Below are 10 crystals of space group Pm with their density and maximum atomic spin moment. Each value was computed in the unnamed plane-wave code at the PBEsol level.

```
crystal       density (g/cm³)  max. spin moment of an atom (μB)
Gd3YSc4O12               6.33                             6.850
Mn5Ni4Pt3               12.08                             3.205
Fe5Ni4Pt3               12.59                             2.813
Zn3CoO4                  5.67                             2.222
Co10NiPt5               13.98                             1.846
Co9CuAg2                 9.69                             1.680
V2Pd3PtGe2              11.05                             1.184
Hf2TiMoO8                8.09                             1.000
Al8FeRuOs2               7.65                             0.647
LaYCo4Au4As4            10.99                             0.488
```

Top of the range in maximum atomic spin moment: Gd3YSc4O12, 6.850 μB. Bottom: LaYCo4Au4As4, 0.488 μB. No clear trend links the maximum atomic spin moment to the density here. Split the table by whether the crystals contain oxygen. The 3 that do have a mean maximum atomic spin moment of 3.357 μB. The others have 1.695 μB.